## Calculated maximum zone-centre phonon frequency without LO shift and minimum direct gap for crystals that contain arsenic

The table lists the maximum zone-centre phonon frequency without LO shift and minimum direct gap of 19 crystals that contain arsenic. All values were calculated with PBE in Quantum ESPRESSO.

| crystal | structure | max. phonon at Γ, no LO shift (cm⁻¹) | minimum direct gap (eV) |
|---|---|---|---|
| AlAsO4 | I-4 | 921 | 4.228 |
| BAs | wurtzite | 686 | 2.067 |
| BAs | zinc blende | 680 | 3.266 |
| NaAsF6 | R-3 | 645 | 4.849 |
| Li3As | P6_3/mmc | 456 | 1.757 |
| Al2Ga2AsP3 | Amm2 | 423 | 1.405 |
| Al4AsP3 | Cm | 422 | 1.727 |
| Al4AsP3 | Amm2 | 418 | 1.469 |
| Al3As2P | Imm2 | 408 | 1.616 |
| Al2AsP | P3m1 | 404 | 1.834 |
| Ca4As2O | I4/mmm | 400 | 1.432 |
| Al3InAs2P2 | Pm | 387 | 1.159 |
| CaMgAsBr | Pmm2 | 334 | 1.276 |
| In5AsP4 | I-4m2 | 313 | 0.192 |
| NaMgAs | P4/nmm | 306 | 0.947 |
| KMgAs | P4/nmm | 290 | 1.154 |
| TiCoAs | half-Heusler | 279 | 2.004 |
| SrMg2As2 | P-3m1 | 261 | 1.472 |
| Tl3AsSe3 | R3m | 232 | 0.846 |

- The minimum direct gap ranges from 0.192 eV for In5AsP4 to 4.849 eV for NaAsF6.
- On the whole, the minimum direct gap is larger in crystals whose maximum zone-centre phonon frequency without LO shift is higher. The trend is not without exceptions.
- Against this tendency, the minimum direct gap of Al2Ga2AsP3 (1.405 eV) is smaller than that of TiCoAs (2.004 eV), although Al2Ga2AsP3 has a higher maximum zone-centre phonon frequency without LO shift (423 cm⁻¹ against 279 cm⁻¹).

It cannot be concluded from calculations of this kind that every crystal listed can be made. Some of them exist only on paper.